# Computed Debye temperature and formation energy of selected crystals that contain molybdenum

Calculations with PET-OMat-S in UPET 0.3.1 were carried out for 12 crystals that contain molybdenum, and the resulting Debye temperature and formation energy are collected below.

```
crystal    structure  elastic Debye temperature (K)  formation energy (eV/atom)
Ti5MoC6         C2/m                            865                      -0.775
HfMoN2           P-6                            517                      -1.049
HfMoSi2C4       P3m1                            443                       0.057
CrMoB8          C2/m                           1124                      -0.181
Ti3Mo2N5        R-3m                            630                      -1.146
VNi4Mo          Pmmn                            475                      -0.164
Ga12Mo          Im-3                            146                      -0.025
Al5CuWMo      P4/mmm                            519                      -0.183
VMoSi3Ge        Amm2                            637                      -0.340
WMoSb2         P-6m2                            318                       0.500
TaW4Mo3           Pm                            322                       0.100
TiAlCoMo        Pmmm                            403                      -0.266
```

Crystals with a higher Debye temperature tend to have a lower formation energy, though not without exceptions. An exception is seen for CrMoB8 and HfMoN2: CrMoB8 has the higher Debye temperature of the two (1124 K against 517 K), yet its formation energy is higher (-0.181 eV/atom against -1.049 eV/atom).

Although the Debye temperature is almost equal for HfMoN2 and Al5CuWMo (517 K against 519 K), the formation energy differs clearly, at -1.049 eV/atom and -0.183 eV/atom. The highest Debye temperature in the table is found for CrMoB8 (1124 K), the lowest for Ga12Mo (146 K).